This table gives calculated mean nearest-neighbour distance, band gap and formation energy for 9 crystals that contain oxygen. The method is PBEsol, and the program is VASP.

| crystal | mean nearest-neighbour distance (Å) | band gap (eV) | formation energy (eV/atom) |
|---|---|---|---|
| LaTaSe2O2 (R-3m) | 2.4569 | 0.0 | -1.6869 |
| BaCaHf2O6 (Imm2) | 2.1549 | 4.1 | -3.4598 |
| BaSrFeCuO6 (F-43m) | 2.0618 | 0.0 | -1.7405 |
| Al2SnPbO6 (Fm-3m) | 2.0227 | 0.0 | -1.9296 |
| TiAlBi2O6 (R3) | 2.0066 | 0.0 | -2.1547 |
| Ti2NbWO8 (C222) | 1.9602 | 0.0 | -2.6652 |
| TaW2O8 (Amm2) | 1.9119 | 0.0 | -2.4117 |
| Na3LiV4O12 (C2) | 1.8015 | 3.1 | -2.3642 |
| AlPO4 (P6_422) | 1.5642 | 5.5 | -2.7195 |

Crystals with a higher formation energy mostly have a smaller band gap. Na3LiV4O12 and Ti2NbWO8 go against the tendency. With -2.3642 eV/atom against -2.6652 eV/atom, the formation energy of Na3LiV4O12 is higher, while its band gap, 3.1 eV, is larger than that of Ti2NbWO8, 0.0 eV. The formation energy ranges from -3.4598 eV/atom for BaCaHf2O6 to -1.6869 eV/atom for LaTaSe2O2.